# Table of Poisson's ratio, shear modulus and mean nearest-neighbour distance for crystals with the half-Heusler structure

I calculated the Poisson's ratio, shear modulus and mean nearest-neighbour distance of 8 crystals with the half-Heusler structure with PET-OMAD-S in UPET, and the table below lists the results.

| crystal | Poisson's ratio | shear modulus (GPa) | mean nearest-neighbour distance (Å) |
|---|---|---|---|
| NaSrAs | 0.271 | 16 | 3.095 |
| LuHgSn | 0.461 | 5 | 2.936 |
| YPdBi | 0.286 | 41 | 2.870 |
| ScAuSn | 0.300 | 44 | 2.778 |
| GaInPt | 0.404 | 22 | 2.673 |
| ZrNiSn | 0.266 | 69 | 2.628 |
| MgNiAs | 0.320 | 43 | 2.480 |
| PtIrSi | 0.339 | 88 | 2.431 |

Of all entries, NaSrAs comes out with the largest mean nearest-neighbour distance (3.095 Å), while PtIrSi has the smallest (2.431 Å). I see the shear modulus and the mean nearest-neighbour distance moving in opposite directions in most cases: a crystal with a higher shear modulus usually has a smaller mean nearest-neighbour distance. NaSrAs does not fit this: its shear modulus is higher than that of LuHgSn (16 GPa against 5 GPa), yet its mean nearest-neighbour distance is larger (3.095 Å against 2.936 Å).